For 12 crystals of space group P-62c, the formation energy, Young's modulus and lattice parameter c were calculated with PET-OMat-S in UPET 0.3.1 and collected in the table below.

```
crystal	formation energy (eV/atom)	Young's modulus (GPa)	c (Å)
Mo3As2P	-0.3546	297.2	6.61
Ta2NbC3	-0.1534	313.7	5.97
Ca3Ag3AsP2	-0.7640	94.9	8.44
NbVCrN3	-0.8422	331.7	5.58
Ca3Ag3As2P	-0.7718	92.9	8.53
TiTaNbN3	-1.2888	393.6	5.74
TaNbWC3	-0.0423	358.4	5.88
HfTi2Te3	-0.6332	149.4	7.45
Zr6SiSnB	-0.5158	160.0	7.36
Mo3AsP2	-0.5075	322.1	6.50
Ta2NbP3	-0.3536	105.0	6.50
TaV2C3	-0.2093	383.1	5.49
```

Knowing the formation energy of a crystal here gave no clear indication of its lattice parameter c. The 3 crystals that contain carbon averaged -0.1350 eV/atom in formation energy, while all other crystals averaged -0.6702 eV/atom.